Calculations with PBE, performed in VASP 6.6.1, provide the Poisson's ratio and Fermi velocity of the 7 crystals of space group P-4m2 shown below.

| crystal | Poisson's ratio | mean Fermi velocity (×10⁵ m/s) |
|---|---|---|
| NbGe2Sn | 0.4505 | 3.5 |
| InAuP2 | 0.3378 | 6.1 |
| Ga2SbAs | 0.2387 | 10.2 |
| ZnCuO2 | 0.3967 | 1.9 |
| CdPbAs2 | 0.3262 | 4.0 |
| Al2SbAs | 0.2571 | 9.4 |
| TiAlN2 | 0.3093 | 2.9 |

Among these crystals, Ga2SbAs shows the highest Fermi velocity (10.2 ×10⁵ m/s), while ZnCuO2 shows the lowest (1.9 ×10⁵ m/s). There is a general tendency for the Poisson's ratio to be lower when the Fermi velocity is higher. The tendency does not hold for InAuP2 and TiAlN2: InAuP2 has the higher Fermi velocity of the two, 6.1 ×10⁵ m/s against 2.9 ×10⁵ m/s, but its Poisson's ratio, 0.3378, is higher than that of TiAlN2, 0.3093.